# Films that contain oxygen: calculated surface energy and mean nearest-neighbour distance

The following table gathers calculated values of the surface energy and mean nearest-neighbour distance for 12 films that contain oxygen. All of them come from PET-OMat-S calculations carried out in UPET.

```
crystal	crystal structure	film	surface energy (J/m²)	mean nearest-neighbour distance (Å)
MgVO3(110)	Cmcm	14.0 Å	1.204	1.8266
SiGeO4(010)	Cmmm	9.2 Å	0.996	1.8135
Cu2O(111)	Pn-3m	9.7 Å	0.810	1.8476
YCrO3(100)	Pnma	8.3 Å	1.491	2.0193
SrNiO2(001)	Cmcm	5.6 Å	0.940	2.0519
BaCeO3(001)	Pnma	9.3 Å	0.748	2.2898
HfTiO4(010)	P2_12_12	5.1 Å	0.993	1.8681
Fe2TeO6(001)	P4_2/mnm	17.9 Å	1.279	1.9588
PdAs2O6(11-20)	P-31m	9.8 Å	0.828	1.8463
SnO2(001)	P4_2/mnm	6.4 Å	1.636	2.0096
InCuO2(11-20)	P3m1	5.1 Å	0.607	1.9866
La2MgTiO6(11-20)	R-3	8.4 Å	0.904	2.0312
```

In this set, no crystal exceeds SnO2(001) in surface energy (1.636 J/m²), and none falls below InCuO2(11-20) (0.607 J/m²). The mean nearest-neighbour distance does not follow the surface energy in any recognisable way across this set.